For 12 copper-doped crystals, the following table gives the change in volume per atom, density of states near the Fermi level and substitution energy. These values come from calculations with PBEsol, carried out in Quantum ESPRESSO 7.5.

```
crystal    crystal structure                      defect  change in volume (%)  DOS within 0.4 eV of the Fermi level (states/eV per atom)  substitution energy (eV)
BeCo               CsCl type  Cu-doped, cell of 32 atoms                   2.2                                                       0.98                      1.87
Al2CoPt               P4/mmm  Cu-doped, cell of 32 atoms                   0.6                                                       0.45                      0.72
TiPd2WSi4             P4/mmm  Cu-doped, cell of 32 atoms                  -0.4                                                       0.46                      0.93
Ir                       fcc  Cu-doped, cell of 27 atoms                  -0.5                                                       0.96                      0.79
Pt2Si                 I4/mmm  Cu-doped, cell of 24 atoms                  -0.5                                                       0.28                      1.20
YIr2             cubic Laves  Cu-doped, cell of 24 atoms                  -0.7                                                       0.68                      0.50
Ti3Au                  Pm-3n  Cu-doped, cell of 32 atoms                  -0.7                                                       1.11                      1.37
LaInAu                 P-62m  Cu-doped, cell of 27 atoms                  -0.8                                                       0.56                      0.96
Au                       bcc  Cu-doped, cell of 32 atoms                  -0.8                                                       0.28                      0.02
MgPd5P                P4/mmm  Cu-doped, cell of 28 atoms                  -0.9                                                       0.40                      2.03
AuPt3             Cu3Au type  Cu-doped, cell of 32 atoms                  -1.0                                                       1.06                     -0.58
Fe3Pt             Cu3Au type  Cu-doped, cell of 32 atoms                  -1.0                                                       1.09                      0.81
```

The substitution energy does not appear to follow the change in volume per atom in any clear way for these crystals. Each defect here is neutral, and its energy is calculated for atoms exchanged with the pure elements.